Volume per atom and density, crystals of space group Fmmm

Listed below are 17 crystals of space group Fmmm. Their volume per atom and density were calculated in UPET 0.3.1 with PET-OMAD-S. Mean atomic mass follows from the formula, not from the calculations.

\begin{tabular}{lrrr}
\hline
crystal & volume per atom (Å³) & density (g/cm³) & mean atomic mass (u) \\
\hline
Ca7MgC16 & 16.308 & 2.1 & 20.7 \\
Y2Sc4AlGaN8 & 11.425 & 5.1 & 35.4 \\
CaCu2Si2 & 15.708 & 4.7 & 44.7 \\
ScNbSi & 17.139 & 5.4 & 55.3 \\
HgSi4 & 18.547 & 5.6 & 62.6 \\
CaGa4 & 19.619 & 5.4 & 63.8 \\
VW2Si6 & 13.117 & 8.3 & 65.2 \\
MnCoNiW & 11.489 & 12.9 & 89.1 \\
In3Ru2Pb & 21.381 & 9.8 & 125.6 \\
Ti2W3 & 15.927 & 13.5 & 129.5 \\
Ti2W5 & 15.685 & 15.3 & 145.0 \\
Ta2WMo2 & 16.271 & 15.1 & 147.5 \\
W3Mo2 & 15.565 & 15.9 & 148.7 \\
VRe4 & 14.315 & 18.5 & 159.2 \\
AlW6 & 15.534 & 17.3 & 161.4 \\
NbW6 & 15.932 & 17.8 & 170.8 \\
Ta2W & 16.911 & 17.9 & 181.9 \\
\hline
\end{tabular}

The highest density belongs to VRe4 at 18.5 g/cm³, the lowest density to Ca7MgC16 at 2.1 g/cm³. On the whole, the higher the mean atomic mass, the higher the density. For NbW6 the mean atomic mass is higher than for VRe4 (170.8 u, 159.2 u), but the density is lower (17.8 g/cm³, 18.5 g/cm³). Although its atoms are heavier, NbW6 has the lower density of the two. Its volume per atom, 15.932 Å³ compared with 14.315 Å³ for VRe4, more than offsets the extra mass. 3 crystals contain calcium. Their mean density is 4.1 g/cm³, that of the others 12.7 g/cm³.